Calculated bulk modulus, Debye temperature, mean nearest-neighbour distance and linear thermal expansion coefficient at 300 K of crystals that contain nickel

Listed below are the bulk modulus, Debye temperature, mean nearest-neighbour distance and linear thermal expansion coefficient at 300 K of 11 crystals that contain nickel. All values were calculated at the PBEsol level, with VASP 6.6.1 used throughout.

```
crystal                bulk modulus (GPa)  elastic Debye temperature (K)  mean nearest-neighbour distance (Å)  linear thermal expansion at 300 K (×10⁻⁶/K)
Co3NiSi8 (Pm-3m)                      190                         564.36                                 2.30                                         8.15
NiAsS (P2_13)                         130                         447.38                                 2.31                                         9.15
ScZrNi4Si4 (Cmmm)                     172                         508.74                                 2.38                                         8.93
MgNiAs (half-Heusler)                 103                         367.58                                 2.48                                        15.43
Al2NiOs (P4/mmm)                      214                         495.26                                 2.54                                         8.37
Sc2AlNi3 (P-3m1)                      133                         421.07                                 2.58                                        12.64
HfNi (Cmcm)                           165                         222.60                                 2.60                                         8.25
ZrHfNi2Sn2 (P-4m2)                    138                         369.90                                 2.62                                         7.98
Sc2NiPdSb2 (P-4m2)                    113                         358.46                                 2.65                                         9.71
YScNi2Bi2 (P-4m2)                      94                         303.26                                 2.71                                        11.32
Sc2NiPd (Heusler)                     122                         346.12                                 2.77                                        12.63
```

A tendency is observed for the linear thermal expansion coefficient at 300 K to be smaller where the bulk modulus is higher. Not every pair fits. For Al2NiOs the bulk modulus is 214 GPa and the linear thermal expansion coefficient at 300 K is 8.37 ×10⁻⁶/K. For ZrHfNi2Sn2 they are 138 GPa and 7.98 ×10⁻⁶/K. The linear thermal expansion coefficient at 300 K of Al2NiOs is larger, although its bulk modulus is higher.